# Change in volume per atom and distance to the site's neighbours of point defects in crystals that contain silicon

Here the change in volume per atom and distance to the site's neighbours of 8 point defects in crystals that contain silicon are shown. Each value was calculated in the unnamed code, with r2SCAN+D4 as the method.

```
crystal,crystal structure,defect,change in volume (%),mean distance to neighbours (Å)
SiO2,P4_12_12,"C-doped, cell of 48 atoms",-4.91,1.390
SiN2,Pa-3,"B-doped, cell of 48 atoms",-0.95,1.852
ZnSiO3,Ibam,"Mg-doped, cell of 40 atoms",-0.05,1.923
Mg2Si2AsP3,C2,16.7% S,1.38,2.486
Mg2SiO4,P-3m1,"F-doped, cell of 42 atoms",1.84,1.914
Ca2SiO4,I4/mmm,2.78% Se,4.63,2.201
Ca3SiO,Imma,"S-doped, cell of 30 atoms",5.79,2.589
SiC,R3m,14.3% S,8.13,2.347
```

As a rule, crystals with a larger distance to the site's neighbours are seen to have a larger change in volume per atom as well, although there are exceptions. An exception to this tendency is formed by Mg2Si2AsP3 with 16.7% S and Ca2SiO4 with 2.78% Se. The distance to the site's neighbours of Mg2Si2AsP3 with 16.7% S is larger (2.486 Å against 2.201 Å), yet its change in volume per atom (1.38 %) is smaller than that of Ca2SiO4 with 2.78% Se (4.63 %). The smallest distance to the site's neighbours in this set, 1.390 Å, belongs to C-doped SiO2, and the largest distance to the site's neighbours, 2.589 Å, belongs to S-doped Ca3SiO.